# Young's modulus, density and Debye temperature of crystals that contain indium from calculation

Calculations with SevenNet-0 in SevenNet 0.13.0 provided the Young's modulus, density and Debye temperature of the 12 crystals that contain indium listed here.

| crystal | structure | Young's modulus (GPa) | density (g/cm³) | elastic Debye temperature (K) |
|---|---|---|---|---|
| Y3InP4 | Pm-3m | 109 | 4.590 | 354.43 |
| AlGaIn2S6 | Cm | 55 | 3.929 | 272.75 |
| InAuSn | P4/nmm | 16 | 9.291 | 89.91 |
| AlIn4N5 | I4/mmm | 205 | 7.489 | 465.54 |
| InCuSeS | P-4 | 45 | 5.120 | 209.83 |
| In3AsPN | Imm2 | 50 | 5.460 | 213.55 |
| AlGa3InP5 | Imm2 | 77 | 3.846 | 329.30 |
| MgZnIn4O8 | F-43m | 129 | 6.049 | 399.34 |
| InAg3 | Cu3Au type | 34 | 9.563 | 140.69 |
| ScInSi2O7 | C2/c | 163 | 4.081 | 564.14 |
| Al3InBP5 | Cm | 89 | 3.060 | 408.63 |
| In2SiO5 | Pnma | 113 | 5.038 | 402.52 |

The Young's modulus and the Debye temperature tend to rise together: a higher Young's modulus usually comes with a higher Debye temperature. MgZnIn4O8 does not follow this tendency: its Young's modulus is higher than that of Al3InBP5 (129 GPa compared with 89 GPa), yet its Debye temperature is lower (399.34 K compared with 408.63 K). ScInSi2O7 shows the highest Debye temperature in the table, 564.14 K, while InAuSn shows the lowest, 89.91 K.